Calculated gap between filled and empty levels and substitution energy of calcium-doped crystals

The table gives gap between filled and empty levels and substitution energy for 12 calcium-doped crystals, calculated with PBEsol in the unnamed plane-wave code.

| crystal | crystal structure | defect | gap between filled and empty levels (eV) | substitution energy (eV) |
|---|---|---|---|---|
| CdS | rock salt | Ca-doped, cell of 32 atoms | 0.101 | −3.263 |
| InCuSe2 | I-42d | Ca-doped, cell of 32 atoms | 0.000 | −1.774 |
| ZnS | P6_3mc | Ca-doped, cell of 32 atoms | 2.050 | −1.423 |
| MgSe | zinc blende | Ca-doped, cell of 54 atoms | 2.515 | −0.810 |
| Na2Ge3P3 | C2/m | Ca-doped, cell of 32 atoms | 0.000 | −0.466 |
| MgSnAsP | I2_12_12_1 | Ca-doped, cell of 40 atoms | 0.874 | −0.388 |
| MgO2 | Pa-3 | Ca-doped, cell of 48 atoms | 3.895 | −0.323 |
| InSb | zinc blende | Ca-doped, cell of 32 atoms | 0.000 | −0.243 |
| SrLu2O4 | Cmcm | Ca-doped, cell of 28 atoms | 2.849 | −0.151 |
| BaO | NiAs type | Ca-doped, cell of 36 atoms | 2.458 | −0.118 |
| LiO | P6_3/mmc | Ca-doped, cell of 72 atoms | 0.000 | 0.167 |
| ScNbO4 | P2/c | Ca-doped, cell of 24 atoms | 0.000 | 3.850 |

Taking the 3 crystals that contain magnesium, the gap between filled and empty levels averages 2.428 eV, against 0.829 eV for the remainder. The substitution energy and the gap between filled and empty levels show no obvious connection here.

The defects are neutral. Their energies are for atoms exchanged with the pure elements.